Values of band gap and density for crystals that contain oxygen

The following table covers 9 crystals that contain oxygen. It shows their calculated band gap and density, obtained with PBE+D3(BJ) in CP2K 2026.2.

```
crystal    structure  band gap (eV)  density (g/cm³)
SiGeO4            P1          4.001              2.9
ZnSiO3          C2/m          2.793              4.9
SnSiO4          F222          2.582              3.4
MgO            Pm-3n          2.830              2.2
CuBiH4O4        P2/m          0.000              5.5
GeSnO4         I-4m2          0.779              5.6
Mg2SiO4       spinel          4.903              3.5
ZnCdSn2O6         R3          0.975              6.7
Ca2SnPbO6       C2/m          1.064              6.1
```

The density is highest for ZnCdSn2O6 (6.7 g/cm³) and lowest for MgO (2.2 g/cm³). Sorting the rows by density reveals a pattern. Crystals whose density is higher tend to have a band gap that is smaller, though not in every case. Mg2SiO4 and MgO go against this tendency. Mg2SiO4 has the higher density of the two (3.5 g/cm³ and 2.2 g/cm³), but its band gap of 4.903 eV is larger than that of MgO, which is 2.830 eV. Likewise, compare ZnCdSn2O6 with CuBiH4O4. The density is higher for ZnCdSn2O6, at 6.7 g/cm³ rather than 5.5 g/cm³. The band gap does not follow this order. It is larger for ZnCdSn2O6, 0.975 eV against 0.000 eV. Of the crystals in the table, 4 contain tin. These have a mean density of 5.5 g/cm³. The other crystals have a mean of 3.8 g/cm³.

The band gaps here come from PBE+D3(BJ), and such band gaps are usually smaller than measured ones.